### Calculated minimum direct gap, density, volume per atom and lattice parameter b for a set of crystals of space group Pm

Calculations with optB86b-vdW in VASP provided the minimum direct gap, density, volume per atom and lattice parameter b of the 9 crystals of space group Pm collected in the following table.

```
crystal      minimum direct gap (eV)  density (g/cm³)  volume per atom (Å³)   b (Å)
Pb4TeSeS2                      0.500            7.687                 29.69  4.3325
Zn3GeTeSe2S                    1.242            5.131                 23.72  4.0058
TiPtSe2S2                      0.581            6.354                 20.25  3.5500
PtSnSe2S2                      0.769            6.728                 22.04  3.7289
Sn4TeSeS2                      0.762            5.674                 27.27  4.1563
ZrTiS6                         0.625            3.514                 19.58  3.5128
Zn3PbTeSe2S                    1.229            5.595                 26.75  4.0423
Ge4TeSeS2                      0.700            4.987                 23.36  3.8827
Sn2Se3S                        0.674            5.516                 25.41  3.8127
```

Among the crystals in the table, Zn3GeTeSe2S has the largest minimum direct gap, at 1.242 eV, and Pb4TeSeS2 has the smallest minimum direct gap, at 0.500 eV. The values given here reveal no systematic dependence of the density on the minimum direct gap. Descending one group of the periodic table in a single element gives the series Ge4TeSeS2 0.700 eV, Sn4TeSeS2 0.762 eV, Pb4TeSeS2 0.500 eV, along which the minimum direct gap shows no uniform trend.